# Table of band gap, electron affinity and ionisation energy for sheets that contain selenium

Listed are 6 sheets that contain selenium with their band gap, electron affinity and ionisation energy, all computed at the rev-vdW-DF2 level in VASP. Before these calculations, each structure was relaxed with PBE+D3(BJ).

| crystal | form | band gap (eV) | electron affinity (eV) | ionisation energy (eV) |
|---|---|---|---|---|
| GeAsSe | 2 layers | 1.596 | 4.15 | 5.747 |
| GaSe | 3 layers | 1.173 | 4.34 | 5.511 |
| WMoSe4 | 3 layers | 0.958 | 4.18 | 5.140 |
| MoSe2 | 4 layers | 0.824 | 4.33 | 5.159 |
| HfSe2 | single layer | 0.494 | 5.16 | 5.649 |
| Zr2HfSe6 | 2 layers | 0.282 | 5.37 | 5.653 |

The ionisation energy ranges from 5.140 eV for WMoSe4 to 5.747 eV for GeAsSe. Across these crystals, ionisation energy and electron affinity vary without a clear connection.